For this sheet I ran vdW-DF-cx calculations in SIESTA 5.4.2 on 8 films with (010) faces. The table gives the resulting ionisation energy, band gap and electron affinity. All structures were first relaxed with PBEsol, and I used them as they were.

| crystal | crystal structure | film | ionisation energy (eV) | band gap (eV) | electron affinity (eV) |
|---|---|---|---|---|---|
| NbNO(010) | P2_1/c | 10.0 Å | 3.05 | 0.932 | 2.117 |
| Sc2AlN3(010) | C2/c | 9.3 Å | 3.96 | 0.773 | 3.184 |
| Cs2RbKS6(010) | Cm | 7.6 Å | 4.04 | 1.762 | 2.277 |
| ZrS2(010) | P2_1/c | 6.3 Å | 4.20 | 0.851 | 3.351 |
| Sc2S3(010) | C2/m | 21.9 Å | 5.23 | 0.991 | 4.237 |
| GaAgTeSe(010) | Cc | 12.9 Å | 5.25 | 1.217 | 4.037 |
| Ga4SbAs3(010) | Cm | 4.1 Å | 5.27 | 1.662 | 3.603 |
| HfTiO4(010) | P2_12_12 | 10.1 Å | 6.62 | 2.866 | 3.755 |

Crystals with a larger band gap mostly have a higher ionisation energy as well. One counterexample is Cs2RbKS6(010) compared with Sc2S3(010). Its band gap is larger (1.762 eV versus 0.991 eV), while its ionisation energy is lower (4.04 eV versus 5.23 eV).